### Calculated density of states near the Fermi level and work function of films that contain titanium

Using SIESTA with vdW-DF-cx, I calculated the density of states near the Fermi level and work function of 13 films that contain titanium, and these are the values. The calculations start from structures previously relaxed with PBEsol.

| crystal | crystal structure | film | DOS within 0.2 eV of the Fermi level (states/eV per atom) | work function (eV) |
|---|---|---|---|---|
| TiPdGe(10-10) | P-62m | 3.8 Å | 1.3 | 4.5 |
| Ti2Nb5Mn3(010) | – | 11 Å, Ti at the surface | 1.1 | 4.3 |
| TiAl2(111) | fluorite | 17.8 Å | 0.8 | 4.2 |
| TiSiGe(001) | – | 9 Å, Ge at the surface | 0.8 | 3.7 |
| TiNbCN(11-20) | P3m1 | 4.4 Å | 0.8 | 3.5 |
| HfTiSi2(100) | Pmn2_1 | 3.7 Å | 0.7 | 4.0 |
| Ti4Al6Rh5Ru5(110) | – | 10 Å, Ti at the surface | 0.7 | 4.5 |
| Ti2Pd3Pt3(111) | – | 9 Å, Pd at the surface | 0.6 | 5.0 |
| TiPt3(111) | – | 9 Å, Pt at the surface | 0.5 | 5.3 |
| TiNiSi4(11-20) | R-3m | 3.6 Å | 0.5 | 4.1 |
| TiTa2N3(001) | I4/mmm | 13.0 Å | 0.4 | 2.8 |
| TiVO4(100) | P-42_1m | 4.6 Å | 0.4 | 5.0 |
| TiC(10-10) | P6_3/mmc | 12.4 Å | 0.1 | 3.5 |

The largest work function I found is that of TiPt3(111) (5.3 eV). The smallest work function is that of TiTa2N3(001) (2.8 eV). I find no clear link between the density of states near the Fermi level and the work function in this set.